The table below gives the maximum zone-centre phonon frequency without LO shift and density of 11 crystals that contain mercury. All values come from SevenNet-0 calculations carried out in SevenNet. Calculations of this kind do not show whether all of these crystals can be made. Some of them exist only on paper.

```
crystal             max. phonon at Γ, no LO shift (cm⁻¹)  density (g/cm³)
Sr2HgPdO4 (P4/mmm)                                   645            6.007
ZnHgSn2O6 (R3)                                       564            7.687
AgHg2N (P4/mmm)                                      490            8.585
CaHgSO (P6_3mc)                                      463            5.838
HgRuP2 (R3m)                                         384            7.107
Mg7HgTe2S6 (P3m1)                                    356            3.245
Mn5HgSe2S4 (P3m1)                                    276            4.308
Cd3HgSeS3 (P3m1)                                     266            5.415
Hg3TeS2 (P3m1)                                       251            7.269
Hg4Se3S (Pm)                                         223            7.440
CuAgHgSnTe4 (I-4)                                    157            6.301
```

Knowing the density of a crystal in this table tells little about its maximum zone-centre phonon frequency without LO shift. For the density, AgHg2N marks the upper end of the table at 8.585 g/cm³, and Mg7HgTe2S6 marks the lower end at 3.245 g/cm³.